Density of states near the Fermi level and density of crystals of space group Pmm2

This table gives density of states near the Fermi level and density for 10 crystals of space group Pmm2, all values calculated with r2SCAN in VASP.

| crystal | DOS within 0.2 eV of the Fermi level (states/eV per atom) | density (g/cm³) |
|---|---|---|
| Nb4AsP3 | 0.1 | 6.9 |
| K2Ga2TeSO2 | 0.2 | 3.7 |
| K2Al2TeSO2 | 0.2 | 3.0 |
| K2In2TeSO2 | 0.2 | 3.9 |
| TaWAs2 | 0.4 | 12.7 |
| TiTa2WSi4 | 0.4 | 9.6 |
| MgCuPI | 0.5 | 4.0 |
| Ti3Ir2W3 | 0.6 | 14.5 |
| TaWC2 | 0.6 | 14.7 |
| RhRu3 | 0.9 | 12.4 |

Density of states near the Fermi level and density tend to rise together, a higher density of states near the Fermi level mostly going with a higher density. Although the density of states near the Fermi level of K2Ga2TeSO2 is higher than that of Nb4AsP3 (0.2 states/eV per atom against 0.1 states/eV per atom), its density is lower (3.7 g/cm³ against 6.9 g/cm³). The mean density of states near the Fermi level is 0.2 states/eV per atom for the 3 crystals that contain sulfur and 0.5 states/eV per atom for the remainder. RhRu3 has the highest density of states near the Fermi level in the table, at 0.9 states/eV per atom, and Nb4AsP3 the lowest, at 0.1 states/eV per atom.